# Table of defect formation energy, outward shift of the neighbours and maximum shift of a host atom, hafnium vacancies

For 9 hafnium vacancies, the defect formation energy, outward shift of the neighbours and maximum shift of a host atom were calculated with MACE-MPA-0 using MACE 0.3.16. The results are collected in the following table.

```json
[
  {"crystal": "SrHfSb2", "crystal structure": "R-3m", "defect": "Hf vacancy, cell of 27 atoms", "defect formation energy (eV)": 2.84, "mean outward shift of neighbours (Å)": -0.1, "max. shift of a host atom (Å)": 0.13},
  {"crystal": "HfTa2NbC4", "crystal structure": "I4/mmm", "defect": "Hf vacancy, cell of 31 atoms", "defect formation energy (eV)": 5.94, "mean outward shift of neighbours (Å)": 0.0, "max. shift of a host atom (Å)": 0.08},
  {"crystal": "HfIr3", "crystal structure": "Cu3Au type", "defect": "Hf vacancy, cell of 31 atoms", "defect formation energy (eV)": 5.71, "mean outward shift of neighbours (Å)": -0.1, "max. shift of a host atom (Å)": 0.09},
  {"crystal": "Hf2SnC", "crystal structure": "P6_3/mmc", "defect": "Hf vacancy, cell of 31 atoms", "defect formation energy (eV)": 3.99, "mean outward shift of neighbours (Å)": 0.1, "max. shift of a host atom (Å)": 0.10},
  {"crystal": "Zr4Hf4C3N5", "crystal structure": "Cm", "defect": "Hf vacancy (site 4 of 4), cell of 31 atoms", "defect formation energy (eV)": 5.37, "mean outward shift of neighbours (Å)": 0.1, "max. shift of a host atom (Å)": 0.14},
  {"crystal": "ZrHf2NbO8", "crystal structure": "Amm2", "defect": "Hf vacancy, cell of 23 atoms", "defect formation energy (eV)": 10.64, "mean outward shift of neighbours (Å)": 0.3, "max. shift of a host atom (Å)": 1.16},
  {"crystal": "Zr2HfSiO8", "crystal structure": "Cmmm", "defect": "Hf vacancy, cell of 47 atoms", "defect formation energy (eV)": 14.19, "mean outward shift of neighbours (Å)": 0.2, "max. shift of a host atom (Å)": 0.31},
  {"crystal": "ZrHf3O8", "crystal structure": "P-4m2", "defect": "Hf vacancy (site 1 of 2), cell of 47 atoms", "defect formation energy (eV)": 15.99, "mean outward shift of neighbours (Å)": 0.4, "max. shift of a host atom (Å)": 0.36},
  {"crystal": "ZrHf5N6", "crystal structure": "C2/m", "defect": "Hf vacancy (site 2 of 3), cell of 35 atoms", "defect formation energy (eV)": 2.11, "mean outward shift of neighbours (Å)": 0.1, "max. shift of a host atom (Å)": 0.11}
]
```

A larger outward shift of the neighbours generally goes together with a larger maximum shift of a host atom in this table. The tendency does not hold for the Hf vacancy in Hf2SnC and the Hf vacancy in SrHfSb2. Although the outward shift of the neighbours of the Hf vacancy in Hf2SnC is larger (0.1 Å, compared with -0.1 Å), its maximum shift of a host atom of 0.10 Å is smaller than the 0.13 Å of the Hf vacancy in SrHfSb2. Of the crystals in the table, 3 contain oxygen. Their mean outward shift of the neighbours is 0.3 Å, while that of the other crystals is 0.0 Å.

For the defect energies, the defects are neutral and atoms are exchanged with the pure elements.